Results of a calculation of minimum optical phonon frequency and band gap for crystals of four elements

We calculated the minimum optical phonon frequency and band gap of 7 crystals of four elements with LDA as implemented in VASP, and the table that follows reports the values obtained. Unlike the other columns, the mean atomic mass was not calculated but derived from the formula of each crystal.

| crystal | mean atomic mass (u) | min. optical phonon at Γ (cm⁻¹) | band gap (eV) |
|---|---|---|---|
| ZnCdHg2Te4 (P-42m) | 136.17 | 20.45 | 0.00 |
| ZnCd2Hg3Te6 (Cm) | 138.13 | 23.20 | 0.00 |
| GaBSbAs (P3m1) | 69.30 | 33.24 | 0.00 |
| YAlIn2N4 (P2/m) | 50.19 | -98.06 | 0.46 |
| Cs2Zn3TeN2 (P6/mmm) | 77.20 | -48.59 | 0.67 |
| Al5SbAs2P2 (I-4m2) | 46.85 | 59.60 | 0.85 |
| TaNbB2O8 (I-4m2) | 35.29 | 143.64 | 3.08 |

Crystals with a higher mean atomic mass tend to have a smaller band gap, although the trend is not strict. An exception to the trend appears when Cs2Zn3TeN2 is compared with GaBSbAs. The mean atomic mass of Cs2Zn3TeN2, 77.20 u, is higher than that of GaBSbAs, 69.30 u, and still its band gap is larger, 0.67 eV against 0.00 eV.

The phonon frequencies are listed in the table below, and any negative value in it is to be read as an imaginary frequency. An imaginary frequency indicates that the structure, as computed, is not stable in this form.